In the table I have put together the mean nearest-neighbour distance and elastic constant C33 of 11 crystals of space group P3m1. I calculated every value myself in SIESTA 5.4.2 at the RPBE level.

```
crystal     mean nearest-neighbour distance (Å)  C33 (GPa)
Al3SbAs2                                 2.5433      118.3
B2PN                                     1.7081      629.6
MgGeN2                                   1.9228      242.9
AlGaInP3                                 2.4324      140.3
ZnCd2Te2S                                2.7064       68.7
In2AsP                                   2.6493       99.8
BeCdSeS                                  2.3433      146.5
MgCd3Se2S2                               2.6084       74.4
CdGeN2                                   1.9796      248.7
Al2PN                                    2.0515      235.0
CdHgSeS                                  2.6555       68.5
```

Crystals with a larger mean nearest-neighbour distance mostly have a lower elastic constant C33, though this is a tendency and not a strict rule. An example that breaks the pattern is ZnCd2Te2S compared with CdHgSeS. Its mean nearest-neighbour distance (2.7064 Å) is larger than that of CdHgSeS (2.6555 Å), and still its elastic constant C33 (68.7 GPa) is higher than the 68.5 GPa of CdHgSeS. The mean nearest-neighbour distance ranges from 1.7081 Å for B2PN to 2.7064 Å for ZnCd2Te2S.